**A comparison of indium-doped crystals by maximum atomic spin moment and maximum gap near the Fermi level**

The table below lists the maximum atomic spin moment and maximum gap near the Fermi level of 14 indium-doped crystals, all of which I calculated with PBEsol in the unnamed plane-wave code.

| crystal | crystal structure | defect | max. spin moment of an atom (μB) | max. gap near the Fermi level (eV) |
|---|---|---|---|---|
| SiGe3O8 | C2 | In-doped, cell of 24 atoms | 0.167 | 3.43 |
| NiSnF6 | R-3 | In-doped, cell of 32 atoms | 1.831 | 1.08 |
| LiTaO3 | R3c | In-doped, cell of 40 atoms | 0.329 | 3.46 |
| Mg2SiO4 | P-3m1 | In-doped, cell of 42 atoms | 0.159 | 4.03 |
| ZrHf3O8 | Pmm2 | In-doped, cell of 24 atoms | 0.125 | 3.95 |
| MgMoO4 | C2/m | In-doped, cell of 24 atoms | 0.176 | 3.41 |
| LiGe2N3 | Cmc2_1 | In-doped, cell of 36 atoms | 0.292 | 2.48 |
| Ta2O5 | C2/c | In-doped, cell of 28 atoms | 0.596 | 2.87 |
| SrSiO3 | C2/c | In-doped, cell of 30 atoms | 0.152 | 3.69 |
| GeNi2O4 | spinel | In-doped, cell of 28 atoms | 1.542 | 0.52 |
| CdSiSnO5 | C2/c | In-doped, cell of 32 atoms | 0.226 | 1.62 |
| Sc2Ge2O7 | C2/m | In-doped, cell of 33 atoms | 0.204 | 3.81 |
| HfGeO4 | F-43m | In-doped, cell of 24 atoms | 0.155 | 3.79 |
| MgHfTiO5 | Amm2 | In-doped, cell of 48 atoms | 0.376 | 2.88 |

Crystals with a larger maximum gap near the Fermi level mostly have a smaller maximum atomic spin moment, though this is a tendency and not a strict rule. I noticed at least one case that does not fit. With 2.88 eV, the maximum gap near the Fermi level of In-doped MgHfTiO5 is larger than the 1.62 eV of In-doped CdSiSnO5, but the maximum atomic spin moment of In-doped MgHfTiO5 is larger, at 0.376 μB against 0.226 μB. Of all the crystals in the table, In-doped NiSnF6 has the largest maximum atomic spin moment (1.831 μB) and In-doped ZrHf3O8 the smallest (0.125 μB).